## Table of density and mean nearest-neighbour distance: crystals that contain gallium

Calculated with GFN1-xTB in tblite: density and mean nearest-neighbour distance of 15 crystals that contain gallium. The mean atomic mass is not a calculated result. It follows from the formula.

| crystal | mean atomic mass (u) | density (g/cm³) | mean nearest-neighbour distance (Å) |
|---|---|---|---|
| Ga2O3 (R-3c) | 37.49 | 5.974 | 1.93 |
| AlGa3O6 (R32) | 33.21 | 5.348 | 1.94 |
| GaW4S8 (F-43m) | 81.66 | 7.580 | 2.36 |
| ScAlGa2P4 (I2_12_12_1) | 41.91 | 3.238 | 2.39 |
| Al2GaAsP2 (P3m1) | 43.43 | 3.286 | 2.41 |
| Al2Ga2SbAs2P (C2) | 62.00 | 4.384 | 2.43 |
| Al3Ga2InAs6 (Cm) | 65.40 | 4.744 | 2.44 |
| Ga3InAs3P (Amm2) | 72.47 | 5.018 | 2.48 |
| Ga5InAs5P (P3m1) | 72.42 | 5.035 | 2.48 |
| Ga2In2As3P (P3m1) | 78.10 | 5.238 | 2.49 |
| AlGa4SbAs4 (Imm2) | 72.73 | 4.927 | 2.50 |
| AlGa2In3As6 (P3m1) | 80.03 | 5.313 | 2.51 |
| GaIn3P4 (P-4m2) | 67.26 | 4.420 | 2.52 |
| GaIn3As3P (R3m) | 83.74 | 5.306 | 2.55 |
| GaIn4As3P2 (R3m) | 81.57 | 5.153 | 2.55 |

The table shows a tendency: a larger mean nearest-neighbour distance goes mostly with a higher mean atomic mass. Against the trend, GaIn3P4 has a larger mean nearest-neighbour distance than GaW4S8, 2.52 Å against 2.36 Å, and a mean atomic mass that is lower, 67.26 u against 81.66 u.